# Calculated defect formation energy and maximum shift of a host atom of point defects in crystals that contain gallium

Given below are defect formation energy and maximum shift of a host atom of 13 point defects in crystals that contain gallium, as calculated with MACE-MPA-0 using MACE 0.3.16.

| crystal | crystal structure | defect | defect formation energy (eV) | max. shift of a host atom (Å) |
|---|---|---|---|---|
| AlGaInN3 | Pmm2 | In vacancy (site 2 of 2), cell of 23 atoms | 5.8 | 0.22 |
| Ga5InN6 | P3m1 | N vacancy (site 1 of 6), cell of 35 atoms | 3.4 | 0.09 |
| Sc3AlGaN5 | Cm | N vacancy (next to 1 Al and 5 Sc), cell of 29 atoms | 3.2 | 0.16 |
| GaIn4P5 | R3m | In vacancy (site 2 of 4), cell of 29 atoms | 3.2 | 0.23 |
| Ga4AsP3 | Amm2 | Ga vacancy (next to 4 P), cell of 31 atoms | 2.7 | 0.12 |
| GaIn3Sb4 | P-43m | Sb interstitial, cell of 33 atoms | 2.3 | 1.07 |
| YGa3Pt | I-4m2 | Pt vacancy, cell of 24 atoms | 1.8 | 0.23 |
| Ga4BSb2As3 | R3m | B-on-Ga antisite (site 1 of 4), cell of 40 atoms | 1.8 | 0.27 |
| AlGa5As2N4 | P3m1 | As-on-N antisite (site 3 of 4), cell of 36 atoms | 1.8 | 0.35 |
| GaAs | R-3m | Ga-on-As antisite, cell of 28 atoms | 1.2 | 0.03 |
| AlGa2InP4 | Cm | In-on-Al antisite, cell of 32 atoms | 0.9 | 0.14 |
| ScAl2GaP4 | P4/mmm | P vacancy (next to 4 Al, 1 Ga and 1 Sc), +3% biaxial strain in the (001) plane, cell of 31 atoms | 0.7 | 0.20 |
| Al2GaN3 | Cmc2_1 | Al-on-Ga antisite, cell of 24 atoms | -1.9 | 0.05 |

The maximum shift of a host atom and the defect formation energy appear unrelated here.